**Calculated Debye temperature, formation energy, shear modulus and minimum optical phonon frequency for crystals of space group P4/mmm**

For 10 crystals of space group P4/mmm, the Debye temperature, formation energy, shear modulus and minimum optical phonon frequency were calculated with SevenNet-l3i5 using SevenNet 0.13.0. The values are given below.

| crystal | elastic Debye temperature (K) | formation energy (eV/atom) | shear modulus (GPa) | min. optical phonon at Γ (cm⁻¹) |
|---|---|---|---|---|
| NiMo | 346 | −0.017 | 57 | 137.47 |
| Mn6GeSn | 378 | 0.032 | 59 | 110.92 |
| Zr3HfN4 | 540 | −1.738 | 121 | 99.64 |
| MnFe2Ni9 | 442 | −0.081 | 76 | 96.11 |
| Mg4GeSn | 251 | −0.217 | 16 | 81.18 |
| Ba2HfNbO6 | 453 | −3.055 | 81 | 77.58 |
| Ba3ZrNb2O9 | 474 | −2.905 | 77 | 64.62 |
| KCuCl2 | 232 | −0.913 | 12 | −159.04 |
| LaGa2BiO6 | 470 | −1.970 | 85 | −172.16 |
| BaTaAsO2 | 367 | −1.802 | 66 | −252.80 |

In terms of shear modulus, Zr3HfN4 comes out on top with 121 GPa, and KCuCl2 at the bottom with 12 GPa. On the whole, shear modulus increases along with Debye temperature: where the Debye temperature is higher, the shear modulus is usually higher too. A counterexample is given by Mn6GeSn and BaTaAsO2. Although Mn6GeSn has the higher Debye temperature (378 K against 367 K), a lower shear modulus is obtained for it (59 GPa against 66 GPa). Negative values in the phonon table are used to denote imaginary frequencies, and an imaginary frequency indicates that the structure is not stable in this form. It cannot be concluded from such calculations that every one of these crystals can be synthesised. Some are known only as hypothetical structures.